### Static permittivity, band gap and electronic permittivity of crystals that contain iodine

For 7 crystals that contain iodine, the static permittivity, band gap and electronic permittivity were calculated with PBE+D3(BJ) using VASP, and the results are collected in the table below.

| crystal | structure | static relative permittivity | band gap (eV) | electronic relative permittivity |
|---|---|---|---|---|
| NaI | rock salt | 6.6 | 3.801 | 3.469 |
| Mg4I3Br5 | Cm | 6.7 | 3.661 | 3.748 |
| YI3 | P-31m | 7.6 | 2.584 | 4.569 |
| AgI | zinc blende | 6.9 | 1.342 | 5.275 |
| SnPb3I8 | P-3m1 | 18.0 | 2.004 | 6.454 |
| SnI2 | CdI2 type | 22.1 | 1.680 | 7.042 |
| AgI | rock salt | 16.3 | 0.553 | 7.759 |

Taken as a whole, the table suggests that a lower electronic permittivity usually accompanies a larger band gap. One departure from the trend involves SnPb3I8 and AgI (zinc blende). The band gap is 2.004 eV for SnPb3I8 and 1.342 eV for AgI (zinc blende), whereas the electronic permittivity is 6.454 and 5.275 respectively, so the electronic permittivity of SnPb3I8 is higher despite its larger band gap. At 3.801 eV, the band gap of NaI exceeds that of every other entry, and at 0.553 eV, the band gap of AgI (rock salt) is below all the rest.